Below are 8 crystals of space group Amm2 that contain phosphorus. Their shear modulus, transverse speed of sound, formation energy and mean nearest-neighbour distance were calculated with PET-MAD-S 1.6. The program was UPET 0.3.1.

```json
[
  {"crystal": "ZrPN3", "shear modulus (GPa)": 68.95, "transverse speed of sound (km/s)": 4.293, "formation energy (eV/atom)": -1.0228, "mean nearest-neighbour distance (Å)": 1.736},
  {"crystal": "Al4As3P", "shear modulus (GPa)": 41.83, "transverse speed of sound (km/s)": 3.517, "formation energy (eV/atom)": -0.6395, "mean nearest-neighbour distance (Å)": 2.421},
  {"crystal": "Al4SbAsP2", "shear modulus (GPa)": 38.38, "transverse speed of sound (km/s)": 3.423, "formation energy (eV/atom)": -0.5263, "mean nearest-neighbour distance (Å)": 2.435},
  {"crystal": "Al2Ga2SbP3", "shear modulus (GPa)": 39.65, "transverse speed of sound (km/s)": 3.241, "formation energy (eV/atom)": -0.4617, "mean nearest-neighbour distance (Å)": 2.407},
  {"crystal": "Ga4As3P", "shear modulus (GPa)": 42.31, "transverse speed of sound (km/s)": 2.906, "formation energy (eV/atom)": -0.4553, "mean nearest-neighbour distance (Å)": 2.412},
  {"crystal": "In4As3P", "shear modulus (GPa)": 24.99, "transverse speed of sound (km/s)": 2.160, "formation energy (eV/atom)": -0.3750, "mean nearest-neighbour distance (Å)": 2.602},
  {"crystal": "AlIn3Sb2P2", "shear modulus (GPa)": 25.91, "transverse speed of sound (km/s)": 2.298, "formation energy (eV/atom)": -0.2801, "mean nearest-neighbour distance (Å)": 2.569},
  {"crystal": "AlInB2P4", "shear modulus (GPa)": 67.26, "transverse speed of sound (km/s)": 4.349, "formation energy (eV/atom)": -0.1742, "mean nearest-neighbour distance (Å)": 2.143}
]
```

The shear modulus ranges from 24.99 GPa for In4As3P to 68.95 GPa for ZrPN3. The shear modulus and the mean nearest-neighbour distance tend to move in opposite directions. There may be exceptions. Not every pair follows the trend. For Al4As3P, the shear modulus is 41.83 GPa and the mean nearest-neighbour distance is 2.421 Å. For Al2Ga2SbP3, they are 39.65 GPa and 2.407 Å. So Al4As3P has the higher shear modulus but the larger mean nearest-neighbour distance.